## Volume per atom and Fermi velocity of crystals of the Cu3Au type

The table below lists the volume per atom and Fermi velocity of 15 crystals of the Cu3Au type, all calculated with r2SCAN in VASP.

| crystal | volume per atom (Å³) | mean Fermi velocity (×10⁵ m/s) |
|---|---|---|
| GaNi3 | 11.1 | 3.08 |
| VMn3 | 11.2 | 3.62 |
| Ni3Sb | 12.6 | 2.79 |
| HfCo3 | 12.6 | 2.60 |
| V3Pd | 13.8 | 2.75 |
| Al3Rh | 14.2 | 6.70 |
| HfRh3 | 15.0 | 4.71 |
| Pd3Pt | 15.0 | 2.76 |
| Li3Au | 15.4 | 7.40 |
| ZrPt3 | 16.3 | 3.89 |
| MnAu3 | 17.2 | 9.01 |
| TmAl3 | 18.5 | 1.66 |
| HfAg3 | 18.5 | 3.62 |
| Hf3Cu | 19.2 | 2.33 |
| Sc3Zn | 21.2 | 1.98 |

Of all the crystals in the table, Sc3Zn has the largest volume per atom, 21.2 Å³, and GaNi3 the smallest, 11.1 Å³. In this set of crystals, knowing the Fermi velocity tells us little about the volume per atom. The two show no clear connection.